The table we put together listed the band gap and electron affinity of 6 films with (110) faces, all calculated with LDA in GPAW. We did not relax the structures in these runs. That had been done beforehand with PBEsol.

```
crystal       crystal structure                     film  band gap (eV)  electron affinity (eV)
SiGe(110)           zinc blende          7.8 Å, H-capped           1.24                     3.3
AlCuSe2(110)              I-42d                    3.9 Å           2.40                     3.7
GaAlN2(110)                   –  10 Å, Al at the surface           0.58                     4.2
InAs(110)           zinc blende                   17.2 Å           0.30                     4.7
Ga2InN3(110)                  –  10 Å, In at the surface           0.20                     4.9
AlP(110)            zinc blende                    5.8 Å           0.30                     5.3
```

We saw band gap run against electron affinity in the main, so that a larger electron affinity usually went with a smaller band gap. AlCuSe2(110) and SiGe(110) were among the cases that broke the trend. With 3.7 eV, AlCuSe2(110) had an electron affinity that was larger than the 3.3 eV of SiGe(110), and still its band gap of 2.40 eV was larger than the 1.24 eV of SiGe(110). The largest electron affinity in the table belonged to AlP(110) (5.3 eV), and the smallest electron affinity belonged to SiGe(110) (3.3 eV).